**Computed density and volume per atom of crystals of two elements**

The following table covers 10 crystals of two elements. It shows their calculated density and volume per atom, obtained with PET-OMat-S in UPET 0.3.1. The mean atomic mass follows from the formula alone. No calculation of the crystal is needed for it.

| crystal | density (g/cm³) | mean atomic mass (u) | volume per atom (Å³) |
|---|---|---|---|
| Al7Sn (P4/mmm) | 3.5 | 38.45 | 18.132 |
| AlMo (P4/mmm) | 6.7 | 61.47 | 15.321 |
| Mn3Al (I4/mmm) | 6.4 | 47.95 | 12.461 |
| Ta2Cu3 (P4/nmm) | 12.7 | 110.51 | 14.452 |
| NiSn (R-3m) | 8.6 | 88.70 | 17.183 |
| SrMg2 (P6_3/mmc) | 2.4 | 45.41 | 31.062 |
| NiCu5 (P4/mmm) | 9.0 | 62.74 | 11.576 |
| BePd (CsCl type) | 8.5 | 57.72 | 11.287 |
| CaI2 (Pnnm) | 3.8 | 97.96 | 42.865 |
| VAu4 (I4/m) | 16.3 | 167.76 | 17.133 |

The density is highest for VAu4 (16.3 g/cm³) and lowest for SrMg2 (2.4 g/cm³). Most crystals with a higher density also have a higher mean atomic mass. This is a tendency, not a strict rule.

Not every pair fits. Compare BePd (density 8.5 g/cm³, mean atomic mass 57.72 u) with CaI2 (density 3.8 g/cm³, mean atomic mass 97.96 u). The density is higher for BePd, and yet the mean atomic mass is lower. Compare CaI2 with BePd. The atoms of CaI2 are heavier, but they also occupy more space: 42.865 Å³ against 11.287 Å³. Since density is the mean atomic mass over the volume per atom, CaI2 ends up less dense.